For a first look at crystals of space group I-42m, the table shows the effective hole masses of 20 of them, as calculated with r2SCAN in VASP 6.6.1. Unlike the other columns, the mean atomic mass is not calculated from the crystal structure but from the formula alone.

| crystal | hole mass (mₑ) | mean atomic mass (u) |
|---|---|---|
| In2CdSiAs4 | 0.120 | 84 |
| CdAg2SiTe4 | 0.201 | 108 |
| CdCu2SnS4 | 0.214 | 61 |
| MgAg2SnSe4 | 0.232 | 84 |
| ZnIn2Te4 | 0.243 | 115 |
| ZnAg2GeS4 | 0.399 | 60 |
| KTl2AsO4 | 0.456 | 73 |
| Cu2HgI4 | 0.524 | 119 |
| AlGaAg2S4 | 0.538 | 55 |
| HfAl2PbO6 | 0.765 | 54 |
| ZrAl2PbO6 | 0.768 | 45 |
| SrCaHf2O6 | 1.094 | 58 |
| NaLaHf2O6 | 1.197 | 61 |
| Na2SrPbS4 | 1.324 | 59 |
| VCu3O4 | 1.851 | 38 |
| Ti2InAgO6 | 2.148 | 41 |
| Hf2InAgO6 | 2.206 | 68 |
| Zr2InAgO6 | 2.263 | 50 |
| K2CaSiO4 | 2.704 | 26 |
| Na2CaSiO4 | 3.989 | 22 |

The effective hole mass runs from 0.120 mₑ for In2CdSiAs4 up to 3.989 mₑ for Na2CaSiO4. Crystals with a larger effective hole mass mostly have a lower mean atomic mass. Here is one case that does not fit: the effective hole mass is 2.206 mₑ for Hf2InAgO6 and 0.765 mₑ for HfAl2PbO6, while the mean atomic mass is 68 u for Hf2InAgO6 and 54 u for HfAl2PbO6, so Hf2InAgO6 has the higher mean atomic mass of the two. For Ti2InAgO6 2.148 mₑ, Zr2InAgO6 2.263 mₑ, Hf2InAgO6 2.206 mₑ, where one element moves down its group and the rest stays the same, the effective hole mass does not follow a single direction. We can split the table into two groups: 3 crystals that contain calcium, with a mean effective hole mass of 2.596 mₑ, and the rest, with a mean of 0.909 mₑ.